Calculated density of states near the Fermi level and work function of films that contain hafnium

For 9 films that contain hafnium, the density of states near the Fermi level and work function were calculated with PW91 using VASP 6.6.1, and the results are given below. All calculations use crystal structures relaxed previously with PBEsol.

```
crystal,crystal structure,film,DOS within 0.2 eV of the Fermi level (states/eV per atom),work function (eV)
HfTi2CN2(110),I4/mmm,8.8 Å,0.307,3.030
HfTiSi2(100),Pmn2_1,5.5 Å,0.531,3.975
ZrHfC2(110),P4/mmm,7.0 Å,0.176,3.811
HfPtGe2(100),Pmn2_1,7.6 Å,0.554,4.390
HfSi(001),Pnma,15.6 Å,0.552,4.073
HfWTe8(100),P422,13.0 Å,0.584,4.764
HfNi2Si2(100),I4/mmm,5.6 Å,0.747,4.641
Zr3Hf(0001),P6_3/mmc,10.2 Å,1.459,4.289
Hf2TiC3(001),Immm,19.1 Å,0.247,3.376
```

Of all entries, Zr3Hf(0001) has the highest density of states near the Fermi level (1.459 states/eV per atom) and ZrHfC2(110) the lowest (0.176 states/eV per atom). Where the density of states near the Fermi level is higher, the work function is mostly larger too. The tendency does not hold for HfTi2CN2(110) and ZrHfC2(110). Although the density of states near the Fermi level of HfTi2CN2(110), 0.307 states/eV per atom, is higher than that of ZrHfC2(110), 0.176 states/eV per atom, its work function of 3.030 eV is smaller than the 3.811 eV of ZrHfC2(110). The same holds for Zr3Hf(0001) and HfWTe8(100): although the density of states near the Fermi level of Zr3Hf(0001) is higher, at 1.459 states/eV per atom against 0.584 states/eV per atom for HfWTe8(100), the work function of Zr3Hf(0001) is smaller, at 4.289 eV against 4.764 eV. Of the crystals, 3 contain carbon. Their mean density of states near the Fermi level is 0.243 states/eV per atom, compared with 0.738 states/eV per atom for the remainder.